**Point defects in crystals that contain nitrogen: maximum atomic spin moment and gap between filled and empty levels**

Here 9 point defects in crystals that contain nitrogen appear with their maximum atomic spin moment and gap between filled and empty levels, each computed with optB88-vdW using VASP. The structures come from a prior relaxation with PBEsol.

<table>
<tr><th>crystal</th><th>crystal structure</th><th>defect</th><th>max. spin moment of an atom (μB)</th><th>gap between filled and empty levels (eV)</th></tr>
<tr><td>Si3Ge3N8</td><td>P-6</td><td>N vacancy (next to 3 Ge), cell of 27 atoms</td><td>0.127</td><td>0.00</td></tr>
<tr><td>Sc2GaIn2N5</td><td>R3m</td><td>N interstitial, cell of 31 atoms</td><td>0.202</td><td>0.00</td></tr>
<tr><td>SiGe3Sn2N8</td><td>Cm</td><td>Sn vacancy (4-fold site), cell of 27 atoms</td><td>0.574</td><td>0.03</td></tr>
<tr><td>Mg4Si2GeSnN8</td><td>P1</td><td>Si vacancy (site 1 of 2), cell of 31 atoms</td><td>0.495</td><td>0.10</td></tr>
<tr><td>CuBC4N4</td><td>P-43m</td><td>Se-doped, cell of 40 atoms</td><td>0.463</td><td>0.23</td></tr>
<tr><td>Si2GeN4</td><td>Pm</td><td>C-doped, cell of 28 atoms</td><td>0.365</td><td>0.38</td></tr>
<tr><td>MgScGaSnN4</td><td>Pm</td><td>Si-doped, cell of 32 atoms</td><td>0.202</td><td>0.44</td></tr>
<tr><td>ScAl2GaN4</td><td>Pm</td><td>C-doped, +3% biaxial strain in the (010) plane, cell of 32 atoms</td><td>0.318</td><td>0.65</td></tr>
<tr><td>Ge3N4</td><td>I-43d</td><td>C-doped, cell of 28 atoms</td><td>0.368</td><td>0.80</td></tr>
</table>

The mean gap between filled and empty levels is 0.13 eV for the 4 crystals that contain silicon and 0.42 eV for all others. Knowing the gap between filled and empty levels tells us little about the maximum atomic spin moment here.